Below are bulk modulus and Young's modulus of 9 crystals of space group Pc. We calculated them with MACE at the MACE-MPA-0 level. Mean atomic masses were not calculated. They were taken from the formulas.

| crystal | bulk modulus (GPa) | mean atomic mass (u) | Young's modulus (GPa) |
|---|---|---|---|
| YTaSiGe | 135.2 | 93 | 182 |
| LuTaO4 | 148.9 | 70 | 166 |
| Fe2SbAsS2 | 129.0 | 62 | 218 |
| AlGa2InAs2N2 | 75.4 | 57 | 87 |
| ZrVS4 | 83.8 | 45 | 78 |
| TaSbP4O10 | 44.4 | 37 | 54 |
| SnSiO4 | 38.2 | 35 | 68 |
| Sc3InO6 | 165.0 | 35 | 202 |
| Li2GeSnN2O2 | 71.9 | 33 | 112 |

- The bulk modulus ranges from 38.2 GPa for SnSiO4 to 165.0 GPa for Sc3InO6.
- A higher bulk modulus mostly goes with a higher Young's modulus here.
- Compare LuTaO4 (bulk modulus 148.9 GPa, Young's modulus 166 GPa) with Fe2SbAsS2 (bulk modulus 129.0 GPa, Young's modulus 218 GPa). Here the crystal with the higher bulk modulus has the lower Young's modulus.